## Crystals that contain lithium: bulk modulus, transverse speed of sound and volume per atom

This log entry collects the bulk modulus, transverse speed of sound and volume per atom of 6 crystals that contain lithium, calculated at the PET-OMAD-S level in UPET 0.3.1. Whether every crystal listed here can actually be made is not settled by calculations like these, and some are known only on paper.

```
crystal              bulk modulus (GPa)  transverse speed of sound (km/s)  volume per atom (Å³)
Li2O (antifluorite)               78.56                             5.794                 8.002
Li2WGeO6 (R-3)                   159.72                             4.006                 9.539
LiAlS2 (I-42d)                    45.87                             3.212                19.529
Li4ZnCd3As4 (P-43m)               51.80                             2.506                19.355
Li2AlInSe4 (I-4)                  35.51                             1.922                24.319
LiAgS (Pnma)                      22.44                             1.614                17.828
```

Li2O has the highest transverse speed of sound of the set, 5.794 km/s, while the lowest transverse speed of sound is that of LiAgS, 1.614 km/s. As a rule, though with exceptions, the transverse speed of sound is higher in crystals whose bulk modulus is higher. An exception is Li2WGeO6 against Li2O. Its bulk modulus is higher (159.72 GPa against 78.56 GPa), yet its transverse speed of sound is lower (4.006 km/s against 5.794 km/s).